Elastic constant C12 and density, computed for crystals of two elements

This table covers 16 crystals of two elements. Their elastic constant C12 and density were calculated with LDA using GPAW. LDA usually gives volumes slightly smaller than measured, and so densities slightly too high.

```
crystal    structure  C12 (GPa)  density (g/cm³)
ZnAu       CsCl type        154            14.61
Si3Ge           R-3m         52             3.20
VRh3      Cu3Au type        215            11.48
CdTe     zinc blende         41             6.12
LaCu2         P6/mmm         97             7.68
WS2         P6_3/mmc         57             8.03
Li2Y     cubic Laves         20             2.59
VPd           P4/mmm         84             9.84
Al3Rh          P-6m2         80             5.13
Li3As       P6_3/mmc         22             2.62
CaLi2    cubic Laves         13             1.16
ScPt       CsCl type        143            11.83
SiC         wurtzite        117             3.26
Ge3C           P-4m2         63             5.78
Si3C            R-3m        103             2.74
ScAs       rock salt         33             5.18
```

A higher elastic constant C12 goes, on the whole, with a higher density. SiC runs against this tendency: its elastic constant C12 of 117 GPa is higher than that of WS2 (57 GPa), yet its density, 3.26 g/cm³, is lower than the 8.03 g/cm³ of WS2. The elastic constant C12 ranges from 13 GPa for CaLi2 to 215 GPa for VRh3.